# Change in volume per atom, gap between filled and empty levels and substitution energy across silicon-doped crystals that contain oxygen

This table holds calculated values of the change in volume per atom, gap between filled and empty levels and substitution energy for 10 silicon-doped crystals that contain oxygen. The calculations were done in VASP at the PBEsol level.

| crystal | crystal structure | defect | change in volume (%) | gap between filled and empty levels (eV) | substitution energy (eV) |
|---|---|---|---|---|---|
| GaBO3 | R-3c | Si-doped, cell of 40 atoms | 3.18 | 0.00 | 2.56 |
| Na2MgC2O6 | R-3 | Si-doped, cell of 44 atoms | 2.08 | 4.27 | −2.00 |
| ScZnAlO4 | R3m | Si-doped, cell of 28 atoms | 0.42 | 0.00 | 2.97 |
| AlFeBi2O6 | R3 | Si-doped, cell of 40 atoms | −0.57 | 0.00 | 0.59 |
| AlPO4 | C222_1 | Si-doped, cell of 24 atoms | −0.81 | 0.00 | 4.52 |
| Mg3ZnGe2O8 | R-3m | Si-doped, cell of 28 atoms | −1.61 | 2.58 | −2.94 |
| BiVO4 | I4_1/amd | Si-doped, cell of 36 atoms | −2.00 | 0.25 | −0.32 |
| HfO2 | P2_1/c | Si-doped, cell of 24 atoms | −2.59 | 4.13 | 4.20 |
| LiIO3 | P6_3 | Si-doped, cell of 30 atoms | −2.73 | 0.00 | −3.55 |
| HfSnO4 | Cmmm | Si-doped, cell of 24 atoms | −4.68 | 2.30 | 3.74 |

If we compare the change in volume per atom with the gap between filled and empty levels, no consistent pattern appears for these crystals. The defects are neutral, and their energies refer to atoms exchanged with the pure elements.